The table lists the maximum shift of a host atom, outward shift of the neighbours and defect formation energy of 8 point defects in crystals that contain sulfur, calculated with PBE+D3(BJ) in the unnamed code.

| crystal | crystal structure | defect | max. shift of a host atom (Å) | mean outward shift of neighbours (Å) | defect formation energy (eV) |
|---|---|---|---|---|---|
| Ti2SeS3 | P3m1 | S vacancy (site 1 of 3), cell of 23 atoms | 0.164 | 0.161 | 3.10 |
| Nb2Se3S | P-6m2 | S-on-Se antisite (site 1 of 3), cell of 36 atoms | 0.041 | -0.040 | -0.46 |
| InS | C2/m | S-on-In antisite, +1% biaxial strain in the (001) plane, cell of 36 atoms | 0.486 | 0.016 | 3.60 |
| W3MoTe4S4 | Pm | S vacancy (site 4 of 4), cell of 23 atoms | 0.089 | -0.009 | 3.61 |
| Bi4Te3S3 | P2/m | Bi-on-Te antisite (6-fold site), cell of 30 atoms | 0.066 | -0.008 | 1.40 |
| TiPt3Se7S | P3m1 | Se vacancy (site 4 of 7), cell of 35 atoms | 0.073 | -0.018 | 1.94 |
| TiTaMo2S8 | Pmm2 | Mo vacancy (site 2 of 2), cell of 23 atoms | 0.118 | 0.059 | 5.54 |
| WSeS | Pm | Se vacancy (site 2 of 4), cell of 23 atoms | 0.080 | -0.061 | 3.14 |

Compared pair by pair, the crystal whose outward shift of the neighbours is larger usually has the larger maximum shift of a host atom too. The Bi-on-Te antisite in Bi4Te3S3 and the Se vacancy in WSeS go against this tendency. The Bi-on-Te antisite in Bi4Te3S3 has the larger outward shift of the neighbours (-0.008 Å against -0.061 Å), yet its maximum shift of a host atom is smaller: 0.066 Å against 0.080 Å. The mean outward shift of the neighbours is 0.067 Å among the 3 crystals that contain titanium and -0.020 Å among the rest. The outward shift of the neighbours is largest for the S vacancy in Ti2SeS3, at 0.161 Å, and smallest for the Se vacancy in WSeS, at -0.061 Å.

The defects are neutral. Their energies refer to atoms exchanged with the pure elements.